# Computed density of states near the Fermi level, maximum atomic spin moment and degree of spin polarisation near the Fermi level for crystals that contain oxygen

Calculated values of density of states near the Fermi level, maximum atomic spin moment and degree of spin polarisation near the Fermi level for 8 crystals that contain oxygen are collected in the table. The calculations used r2SCAN in the unnamed code. The crystal structures were relaxed beforehand with another method, PBEsol.

```
crystal      structure  DOS within 0.2 eV of the Fermi level (states/eV per atom)  max. spin moment of an atom (μB)  degree of spin polarisation (%)
La2Co2Se2O3     I4/mmm                                                       0.22                             2.398                            95.91
Ba2CrNiO6       P4/mmm                                                       0.40                             1.212                            69.12
VO2             rutile                                                       0.43                             0.879                           100.00
ErNbO4           I-4m2                                                       0.92                             2.932                            99.99
KLaCrO3           Imm2                                                       0.15                             2.679                            28.26
SrHfTi2O6          R32                                                       0.30                             0.545                            72.96
TiAlO3             R3c                                                       0.53                             0.713                           100.00
Sr2TiFeO6       P4/mmm                                                       0.09                             2.995                            24.83
```

ErNbO4 shows the highest density of states near the Fermi level here (0.92 states/eV per atom), Sr2TiFeO6 the lowest (0.09 states/eV per atom). On the whole, the crystals with a higher density of states near the Fermi level are also those with a higher degree of spin polarisation near the Fermi level, with some exceptions. Against the trend, the degree of spin polarisation near the Fermi level of Ba2CrNiO6 (69.12 %) is lower than that of La2Co2Se2O3 (95.91 %), even though the density of states near the Fermi level of Ba2CrNiO6 is higher, 0.40 states/eV per atom against 0.22 states/eV per atom.